Values of band gap and minimum optical phonon frequency in crystals of three elements

Calculated band gap and minimum optical phonon frequency (method r2SCAN, code VASP) are tabulated for 13 crystals of three elements.

```
crystal      structure  band gap (eV)  min. optical phonon at Γ (cm⁻¹)
MgHgSe2            R3m          0.636                             33.2
ThRu2Ge2        I4/mmm          0.000                             88.5
AlGa2Sb3          Imm2          0.855                             59.5
SiSnAs2          I-42d          0.000                             48.2
LuNi2Si2        I4/mmm          0.000                            135.3
K2PdF6           Fm-3m          2.629                             46.8
MoSi3C4           P3m1          0.000                             95.2
LiAgO     half-Heusler          0.000                             67.5
Cs2PdBr6         Fm-3m          0.879                             44.0
LuAlAu    half-Heusler          0.000                            127.6
Nb2AlCu           Pmmm          0.000                            114.5
Ag4SO            P-43m          1.070                             23.1
HfTaGe2         P4/mmm          0.000                             61.1
```

In the table, Ag4SO has the lowest minimum optical phonon frequency, 23.1 cm⁻¹, and LuNi2Si2 the highest, 135.3 cm⁻¹. Across the table, the band gap largely falls as the minimum optical phonon frequency rises. K2PdF6 and MgHgSe2 do not follow this: K2PdF6 has the higher minimum optical phonon frequency (46.8 cm⁻¹ against 33.2 cm⁻¹), but its band gap is larger (2.629 eV against 0.636 eV).